**Results for crystals that contain antimony: band gaps**

In this table you will find 18 crystals that contain antimony. I computed their band gaps with WC, running PySCF 2.15.1. For the structures I relied on a prior relaxation with r2SCAN, a separate method from the one behind these numbers. The mean atomic mass is taken from the formula, so it is not a calculated result like the rest of the table.

| crystal | mean atomic mass (u) | band gap (eV) |
|---|---|---|
| AlBSb2 (R3m) | 70 | 0.00 |
| In3Sb2As (I-4m2) | 110 | 0.00 |
| LaAgSb2 (P4/nmm) | 123 | 0.00 |
| BaSb (P-6m2) | 130 | 0.00 |
| GaSbTeS2 (Imm2) | 77 | 0.00 |
| AuSb4 (C2/c) | 137 | 0.00 |
| KIn2SbC (P4mm) | 81 | 0.00 |
| Al2SbP (R3m) | 52 | 0.33 |
| GaAlSb2 (P3m1) | 85 | 0.34 |
| Al2SbAs (R3m) | 63 | 0.40 |
| Al3GaSbAs2P (Pm) | 57 | 0.62 |
| Al3GaSb2As2 (Pm) | 68 | 0.63 |
| Li3Sb (I4/mmm) | 36 | 0.63 |
| Cs3Sb (Fm-3m) | 130 | 0.65 |
| Li9Sb2As (Immm) | 32 | 0.73 |
| Li9SbAs2 (Immm) | 28 | 0.95 |
| K2Sb4S7 (C2/c) | 61 | 1.42 |
| BSbO4 (I4_1/amd) | 33 | 1.51 |

If I compare two crystals from the table, the one with the higher mean atomic mass more often than not has the smaller band gap. Not every pair fits. For Cs3Sb and AlBSb2 the mean atomic mass is 130 u and 70 u, the band gap 0.65 eV and 0.00 eV, so Cs3Sb has the larger band gap in spite of its higher mean atomic mass.